**Computed minimum optical phonon frequency and density for crystals that contain hydrogen**

Listed below are 18 crystals that contain hydrogen together with their minimum optical phonon frequency and density. These values were obtained from calculations with PET-OMat-S performed in UPET.

\begin{tabular}{lrrr}
\hline
crystal & structure & min. optical phonon at Γ (cm⁻¹) & density (g/cm³) \\
\hline
Sr2PH & P3m1 & 95.09 & 2.87 \\
NaCuH2S2 & Pccm & -70.49 & 2.51 \\
ZrHfH2 & Pmm2 & 44.25 & 8.82 \\
LiSrH3 & cubic perovskite & 270.85 & 2.95 \\
NaHO & Cmcm & -160.48 & 1.97 \\
BaTiH2Se2 & Pmm2 & 79.08 & 5.50 \\
Mn4H5 & P-42m & 120.07 & 5.45 \\
CaPbH4 & Pmn2\_1 & 26.05 & 5.30 \\
SrInH3 & cubic perovskite & -310.86 & 4.44 \\
MgZnAg2H6 & Fm-3m & -855.20 & 5.03 \\
SrCaLi2H6 & P4/mmm & 89.44 & 2.39 \\
CoHS2 & Cmcm & -821.79 & 3.68 \\
Sr3ReH7 & P6\_3/mmc & -143.79 & 4.41 \\
BaAlSiH & P3m1 & 141.36 & 3.77 \\
K2FeAgH6 & P4/mmm & 66.53 & 3.34 \\
TiMoHN & R3m & 189.63 & 7.06 \\
Cr2PbAs2H2O10 & C2/m & 50.85 & 5.08 \\
KSnH3 & cubic perovskite & -1061.33 & 3.20 \\
\hline
\end{tabular}

The values in the table gave no indication that the density depended on the minimum optical phonon frequency in a systematic way. Of the crystals in the table, ZrHfH2 had the highest density, at 8.82 g/cm³, and NaHO the lowest, at 1.97 g/cm³.

Negative entries in the phonon frequency table represented imaginary frequencies. Their presence showed that the structure was unstable in this form. Calculations of this kind did not establish whether all of these crystals could be made, and some of them existed only on paper.